## Maximum zone-centre phonon frequency without LO shift, minimum optical phonon frequency and band gap of crystals of space group R-3m

Listed are 9 crystals of space group R-3m together with their maximum zone-centre phonon frequency without LO shift, minimum optical phonon frequency and band gap. The values were calculated in VASP with PBEsol.

```
crystal  max. phonon at Γ, no LO shift (cm⁻¹)  min. optical phonon at Γ (cm⁻¹)  band gap (eV)
TlBiSe2                                   144                               46           0.00
Al4CuRu                                   316                               95           0.00
BePbS2                                    326                              -88           0.00
Y2Ni3S2                                   360                              -47           0.00
Cu2S                                      398                              -45           0.73
In3BN4                                    662                             -599           0.30
YAl3N4                                    742                              115           0.41
BP                                        845                              196           0.66
Si5PbN8                                   875                              123           0.95
```

- A tendency can be seen for the band gap to be larger in those crystals whose maximum zone-centre phonon frequency without LO shift is higher.
- YAl3N4 and Cu2S illustrate that the relation is not strict: YAl3N4 has the higher maximum zone-centre phonon frequency without LO shift of the two (742 cm⁻¹ against 398 cm⁻¹), yet the smaller band gap (0.41 eV against 0.73 eV).
- A mean band gap of 0.55 eV is found for the 3 entries that contain nitrogen, compared with 0.23 eV for the rest of the table.

Negative entries in this table of phonon frequencies represent imaginary frequencies. Where such a value appears, the structure is not stable in the form considered.